**Values of surface energy and mean nearest-neighbour distance in films with (101) faces that contain oxygen**

Calculated surface energy and mean nearest-neighbour distance (method MACE-MPA-0, code MACE 0.3.16) are tabulated for 18 films with (101) faces that contain oxygen.

```
crystal	crystal structure	film	surface energy (J/m²)	mean nearest-neighbour distance (Å)
AgO(101)	P4_2/mmc	8.3 Å	0.403	2.105
HfGeO4(101)	I4_1/a	13.2 Å	1.403	1.840
Sm2SbO2(101)	I4/mmm	3.7 Å	0.699	2.401
HfO2(101)	P4_2/nmc	11.7 Å	1.006	2.074
Gd2BiO2(101)	I4/mmm	3.7 Å	0.826	2.399
Bi2SeO2(101)	I4/mmm	7.5 Å	0.353	2.349
WO3(101)	P4/ncc	6.6 Å	0.795	1.820
Ce2TeO2(101)	I4/mmm	3.9 Å	0.616	2.372
Ba2YCu3O6(101)	P4/mmm	7.4 Å	0.781	2.026
Gd2SeO2(101)	I4/mmm	10.9 Å	0.913	2.369
GeO2(101)	rutile	7.3 Å	1.429	1.808
CaWO4(101)	I4_1/a	4.7 Å	0.483	1.893
Ce2BiO2(101)	I4/mmm	3.9 Å	0.630	2.398
BeO(101)	P4_2/mnm	4.6 Å	1.671	1.530
ScVO4(101)	I4_1/a	13.2 Å	0.597	1.811
CO2(101)	P4_12_12	9.9 Å	-0.269	1.312
ZrSO(101)	P4/nmm	9.3 Å	1.147	2.287
Bi2SO2(101)	I4/mmm	3.6 Å	0.308	2.304
```

The surface energy ranges from −0.269 J/m² for CO2(101) to 1.671 J/m² for BeO(101). No systematic dependence of the surface energy on the mean nearest-neighbour distance is apparent. For HfGeO4(101) and ScVO4(101) the mean nearest-neighbour distance nearly matches (1.840 Å, 1.811 Å), while the surface energy clearly does not (1.403 J/m², 0.597 J/m²).